The table below lists the mean nearest-neighbour distance, Poisson's ratio and transverse speed of sound of 13 crystals that contain strontium. All values were calculated with MACE-MPA-0 in MACE.

| crystal | structure | mean nearest-neighbour distance (Å) | Poisson's ratio | transverse speed of sound (km/s) |
|---|---|---|---|---|
| BaSrBiSb5 | P4/mmm | 3.4939 | 0.3976 | 1.2 |
| Sr2CuS2O | Immm | 2.3822 | 0.3393 | 2.3 |
| BaSrZrRuO6 | Pmmm | 2.2125 | 0.3127 | 3.3 |
| BaSr2Ca15 | C2/m | 3.9478 | 0.3047 | 2.0 |
| BaSrLi8B4O12 | Cmmm | 1.6752 | 0.3030 | 3.2 |
| SrMnSi2 | I4/mmm | 2.6234 | 0.2964 | 2.7 |
| Sr2ZrNbO6 | P4/mmm | 2.2254 | 0.2899 | 3.8 |
| Sr4TiSnO8 | C2/m | 2.1365 | 0.2792 | 3.4 |
| SrHgPI | Pmm2 | 2.8374 | 0.2620 | 1.5 |
| SrCdO2 | P4/mmm | 2.4925 | 0.2570 | 3.0 |
| BaSrHfTiO6 | I-4 | 2.1664 | 0.2543 | 3.8 |
| Sr2HfSnO6 | P4/m | 2.1911 | 0.2434 | 3.6 |
| SrMgO2 | Pnma | 2.1486 | 0.2420 | 3.4 |

The mean nearest-neighbour distance ranges from 1.6752 Å for BaSrLi8B4O12 to 3.9478 Å for BaSr2Ca15. As a rule, crystals with a larger mean nearest-neighbour distance are seen to have a lower transverse speed of sound, although there are exceptions. The trend does not hold everywhere. Compared with BaSrLi8B4O12, Sr2ZrNbO6 has a larger mean nearest-neighbour distance (2.2254 Å against 1.6752 Å), but its transverse speed of sound is higher (3.8 km/s against 3.2 km/s).